# Crystals of space group Pm-3m, calculated formation energy, volume per atom and bulk modulus

Values of formation energy, volume per atom and bulk modulus for 11 crystals of space group Pm-3m are given below. They were calculated with MACE at the MACE-MPA-0 level.

| crystal | formation energy (eV/atom) | volume per atom (Å³) | bulk modulus (GPa) |
|---|---|---|---|
| Ca3ZnO4 | −2.63 | 13.182 | 111.1 |
| Mg3CdO4 | −2.29 | 10.954 | 141.1 |
| BaCa3O | −0.85 | 30.052 | 26.4 |
| Ba3PN | −0.59 | 31.236 | 37.1 |
| AlFe3C | −0.16 | 10.510 | 215.1 |
| Fe3NiN | −0.09 | 10.530 | 207.3 |
| Ga3InAs4 | −0.02 | 20.270 | 69.2 |
| Mg3InB | 0.17 | 19.418 | 56.1 |
| ScSi4Sn3 | 0.21 | 21.898 | 66.3 |
| Fe4P | 0.40 | 13.653 | 148.0 |
| Cu3HgC | 0.44 | 12.809 | 117.5 |

Of all crystals listed, AlFe3C has the highest bulk modulus (215.1 GPa) and BaCa3O the lowest (26.4 GPa). A larger volume per atom tends to go with a lower bulk modulus. This is a tendency, not a strict rule. Fe4P and Cu3HgC go against this tendency. Fe4P has the larger volume per atom of the two (13.653 Å³ against 12.809 Å³). Yet its bulk modulus is higher: 148.0 GPa against 117.5 GPa. Mean bulk modulus: 190.1 GPa for the 3 crystals that contain iron, 78.1 GPa for the rest.